Calculated formation energy and band gap, crystals of 5 elements

7 crystals of 5 elements, each with its formation energy and band gap. The numbers come from my PBE calculations in Quantum ESPRESSO.

```
crystal                formation energy (eV/atom)  band gap (eV)
Li2Ag2Sn2SbAs3 (Fmm2)                       −0.19          0.000
Ga3In3SbAsP4 (Pm)                           −0.24          0.000
Y3Al3InSbN8 (Pm)                            −0.91          1.443
Sr4Zr2SnPbO12 (P4/m)                        −2.62          1.770
SrCaTiSnO6 (I-4)                            −2.65          2.882
Ba2ZrHfSO5 (Imma)                           −3.03          2.540
BaSrZrTiO6 (Pmm2)                           −3.19          2.461
```

The formation energy is highest for Li2Ag2Sn2SbAs3, with −0.19 eV/atom, and lowest for BaSrZrTiO6, with −3.19 eV/atom. Where the formation energy is higher, the band gap is mostly smaller. SrCaTiSnO6 and BaSrZrTiO6 go against this. SrCaTiSnO6 has the higher formation energy (−2.65 eV/atom against −3.19 eV/atom), yet its band gap is larger: 2.882 eV against 2.461 eV.